### Electronic permittivity and band gap for crystals of two elements

This page collects calculated electronic permittivity and band gap for 7 crystals of two elements. The calculations used PBE as implemented in Quantum ESPRESSO 7.5. Before these calculations, all structures had been relaxed with PBEsol.

```
crystal          electronic relative permittivity  band gap (eV)
La2O3 (P-3m1)                                4.79           3.89
BeF2 (P6_222)                                1.75           8.20
SiO2 (P4_12_12)                              2.25           5.64
GaN (NiAs type)                              8.71           1.29
MgO (P4_2/mnm)                               2.94           3.51
ZrO2 (I4_1/amd)                              4.42           4.00
SiO2 (P6_222)                                2.36           5.64
```

Crystals with a larger band gap mostly have a lower electronic permittivity. Compare La2O3 and MgO: the band gap of La2O3 is larger (3.89 eV against 3.51 eV), while its electronic permittivity of 4.79 is higher than the 2.94 of MgO. The largest band gap in the table belongs to BeF2 (8.20 eV), the smallest to GaN (1.29 eV).